This page gives calculated net spin moments per atom for 8 crystals of three elements. The calculations were done in PySCF at the LDA level. These calculations start from structures that had already been relaxed with PBE. The mean atomic mass is simply derived from the formula, so it does not depend on the calculations.

```
crystal	structure	net moment per atom (μB)	mean atomic mass (u)
MnNiP	P-62m	0.81	48
SmAuSi	P4/nmm	2.03	125
TiCrN2	P4/mmm	0.62	32
Cr3Co3Bi2	P-6m2	0.40	94
CeH3O3	P6_3/m	0.14	27
PrH3O3	P6_3/m	0.29	27
SmRuSi	P4/nmm	2.06	93
EuAl2Si2	P-3m1	1.39	52
```

The largest net spin moment per atom in the table belongs to SmRuSi (2.06 μB), the smallest net spin moment per atom to CeH3O3 (0.14 μB). There is a rough trend that the net spin moment per atom is larger where the mean atomic mass is higher. Cr3Co3Bi2 and MnNiP do not follow this. The mean atomic mass of Cr3Co3Bi2 is higher (94 u versus 48 u), but its net spin moment per atom of 0.40 μB is smaller than the 0.81 μB of MnNiP. Averaged over the 3 crystals that contain silicon, the net spin moment per atom is 1.83 μB. For the rest it is 0.45 μB. For Cr3Co3Bi2 and SmRuSi the mean atomic mass is nearly the same (94 u vs. 93 u), but the net spin moment per atom differs noticeably (0.40 μB vs. 2.06 μB).